### Calculated electron affinity, surface energy and band gap of films that contain mercury

The table covers 17 films that contain mercury. Each row gives the electron affinity, surface energy and band gap as calculated with PBEsol in the unnamed code.

| crystal | crystal structure | film | electron affinity (eV) | surface energy (J/m²) | band gap (eV) |
|---|---|---|---|---|---|
| Hg3SeS2(010) | Cm | 12.6 Å | 5.0 | 0.202 | 0.35 |
| Mg2Cd2HgTeSe4(100) | C2 | 9.7 Å | 4.7 | 0.568 | 1.11 |
| CdHgS2(100) | Pna2_1 | 7.2 Å | 4.6 | 0.283 | 1.11 |
| HgTe(110) | zinc blende | 14.0 Å | 4.5 | 0.179 | 0.28 |
| MgCdHg3S5(100) | Imm2 | 6.2 Å | 4.5 | 0.385 | 0.91 |
| HgP4(010) | P2_1/c | 7.8 Å | 4.5 | 0.708 | 0.32 |
| ZnCd2Hg2S5(010) | Cm | 8.1 Å | 4.5 | 0.339 | 1.30 |
| Cd4HgTe5(100) | I-4 | 20.5 Å | 4.5 | 0.481 | 0.63 |
| CdHgTeSe(11-20) | R3m | 8.9 Å | 4.5 | 0.204 | 0.81 |
| CdHgTeS(11-20) | R3m | 8.7 Å | 4.5 | 0.171 | 0.92 |
| ZnCd2HgO4(11-20) | P3m1 | 3.5 Å | 4.2 | 0.387 | 1.32 |
| Ag2HgSiTe4(100) | I-42m | 6.3 Å | 4.1 | 0.372 | 0.97 |
| Hg2SeS(11-20) | P3m1 | 4.2 Å | 4.1 | 0.149 | 1.31 |
| ZnHgTeSe(11-20) | P3m1 | 8.5 Å | 4.1 | 0.089 | 1.22 |
| MgHgTe2(110) | I-42d | 6.8 Å | 3.8 | 0.280 | 1.52 |
| Mg2CdHgTe4(11-20) | P3m1 | 4.6 Å | 3.3 | 0.241 | 2.26 |
| KHgAs(11-20) | P6_3/mmc | 4.5 Å | 1.7 | 0.386 | 1.10 |

The electron affinity does not follow the surface energy in any clear way across these crystals. A close match in surface energy does not mean a close electron affinity. MgCdHg3S5(100) and KHgAs(11-20) have 0.385 J/m² and 0.386 J/m², but 4.5 eV and 1.7 eV.